Below you will find 10 crystals with the rock-salt structure. Their bulk modulus and density of states at the Fermi level were computed with r2SCAN in the unnamed plane-wave code.

| crystal | bulk modulus (GPa) | DOS at the Fermi level (states/eV per atom) |
|---|---|---|
| ZrN | 264 | 0.33 |
| SiSn | 74 | 0.51 |
| YS | 100 | 0.45 |
| NbN | 324 | 0.46 |
| CdTe | 54 | 0.42 |
| VN | 338 | 0.87 |
| ZnTe | 61 | 0.47 |
| ScP | 103 | 0.10 |
| ScAs | 92 | 0.11 |
| ScSb | 71 | 0.15 |

Among these crystals, VN has the highest bulk modulus (338 GPa) and CdTe the lowest (54 GPa). In this table there is no clear relation between bulk modulus and density of states at the Fermi level.